Minimum optical phonon frequency and mean nearest-neighbour distance for a set of crystals of space group P6_3/mmc

The table lists the minimum optical phonon frequency and mean nearest-neighbour distance of 10 crystals of space group P6_3/mmc. All values were calculated with PBEsol in Quantum ESPRESSO.

| crystal | min. optical phonon at Γ (cm⁻¹) | mean nearest-neighbour distance (Å) |
|---|---|---|
| ZrBeSi | 188.32 | 2.359 |
| CaMoN2 | 118.09 | 2.184 |
| MoN | 116.13 | 2.144 |
| WMoN2 | 81.10 | 2.157 |
| BaHCl | 69.54 | 2.774 |
| Pd | 57.10 | 2.739 |
| SrIF | 53.94 | 2.774 |
| KBr | 41.47 | 3.203 |
| BaNa2 | 33.67 | 3.762 |
| RbAuTe | 28.58 | 3.060 |

As a rule of thumb, a larger mean nearest-neighbour distance comes with a lower minimum optical phonon frequency in this table. Some crystals do not follow it. The trend does not hold for ZrBeSi and MoN. Mean nearest-neighbour distance: 2.359 Å for ZrBeSi, 2.144 Å for MoN. Minimum optical phonon frequency: 188.32 cm⁻¹ for ZrBeSi, 116.13 cm⁻¹ for MoN. So ZrBeSi has the larger mean nearest-neighbour distance, but its minimum optical phonon frequency is higher. The mean nearest-neighbour distance is largest for BaNa2 and smallest for MoN. The values are 3.762 Å and 2.144 Å.